### Data brief on crystals of space group Pmmm that contain nitrogen: lattice parameter a and density

The table holds calculated lattice parameter a and density for 13 crystals of space group Pmmm that contain nitrogen. All runs used MACE-MPA-0 in MACE.

```json
[
  {"crystal": "Al3InN4", "a (Å)": 3.000, "density (g/cm³)": 5.4},
  {"crystal": "HfTi3N4", "a (Å)": 3.080, "density (g/cm³)": 7.7},
  {"crystal": "Ga3InN4", "a (Å)": 3.089, "density (g/cm³)": 7.5},
  {"crystal": "TiNb7N8", "a (Å)": 3.106, "density (g/cm³)": 7.8},
  {"crystal": "Ta2CN", "a (Å)": 3.153, "density (g/cm³)": 14.5},
  {"crystal": "ZrNb7N8", "a (Å)": 3.159, "density (g/cm³)": 7.9},
  {"crystal": "Ta8C3N5", "a (Å)": 3.160, "density (g/cm³)": 14.6},
  {"crystal": "Sc3GaN4", "a (Å)": 3.161, "density (g/cm³)": 4.9},
  {"crystal": "Nb2CN", "a (Å)": 3.170, "density (g/cm³)": 7.9},
  {"crystal": "YAl2InN4", "a (Å)": 3.207, "density (g/cm³)": 5.6},
  {"crystal": "Zr2CN", "a (Å)": 3.307, "density (g/cm³)": 6.8},
  {"crystal": "Y3InN4", "a (Å)": 3.449, "density (g/cm³)": 6.3},
  {"crystal": "InBi3N4", "a (Å)": 3.531, "density (g/cm³)": 10.3}
]
```

The lattice parameter a is largest for InBi3N4 and smallest for Al3InN4, at 3.531 Å and 3.000 Å respectively. Sorting by density does not bring the lattice parameter a into any recognisable order.